### Crystals of three elements: effective hole mass and minimum optical phonon frequency

For 9 crystals of three elements, the effective hole mass and minimum optical phonon frequency were calculated with PBE using the unnamed plane-wave code, and the results are collected below.

| crystal | structure | hole mass (mₑ) | min. optical phonon at Γ (cm⁻¹) |
|---|---|---|---|
| MgWO4 | I4_1/amd | 3.220 | 44.93 |
| ScB3O6 | C2 | 2.259 | 141.18 |
| KSn2Cl5 | I4/mcm | 1.691 | −32.78 |
| LuAlO3 | R32 | 1.636 | 135.16 |
| K3IBr2 | P-3m1 | 1.536 | 43.60 |
| Sc4Ti3O12 | R-3 | 1.010 | 89.09 |
| Lu4Ti3O12 | R-3 | 0.918 | 45.45 |
| CdZnS2 | P-4m2 | 0.328 | 68.99 |
| ZnCdTe2 | R3m | 0.154 | 34.68 |

The effective hole mass ranges from 0.154 mₑ for ZnCdTe2 up to 3.220 mₑ for MgWO4. Knowing the effective hole mass of a crystal in this table tells you little about its minimum optical phonon frequency.

Keep in mind that the table lists imaginary frequencies as negative values, and that a structure with an imaginary frequency is not stable in this form.